### Calculated maximum atomic spin moment, density and mean nearest-neighbour distance of crystals that contain vanadium

Below are calculated maximum atomic spin moment, density and mean nearest-neighbour distance for 7 crystals that contain vanadium. The values come from PBE+D3(BJ) calculations run in the unnamed plane-wave code.

| crystal | structure | max. spin moment of an atom (μB) | density (g/cm³) | mean nearest-neighbour distance (Å) |
|---|---|---|---|---|
| VWSe2S2 | P3m1 | 0.658 | 6.9 | 2.4165 |
| NbVW2S8 | Pmm2 | 0.661 | 6.1 | 2.3933 |
| Ta3VS8 | P3m1 | 0.676 | 6.6 | 2.4376 |
| VMoTe2SeS | P3m1 | 0.698 | 6.8 | 2.5274 |
| VSn3S8 | Pmm2 | 0.776 | 4.5 | 2.5206 |
| Nb3VSe8 | P3m1 | 0.833 | 6.6 | 2.5660 |
| ZrHf2VSe8 | P-3m1 | 1.232 | 6.8 | 2.6310 |

Crystals with a larger mean nearest-neighbour distance tend to have a larger maximum atomic spin moment as well. VWSe2S2 has a larger mean nearest-neighbour distance than NbVW2S8, 2.4165 Å against 2.3933 Å, but a smaller maximum atomic spin moment, 0.658 μB against 0.661 μB. This runs against the trend. The maximum atomic spin moment ranges from 0.658 μB for VWSe2S2 to 1.232 μB for ZrHf2VSe8.

Whether every crystal here can be synthesised is not established by the calculations, and some are purely hypothetical.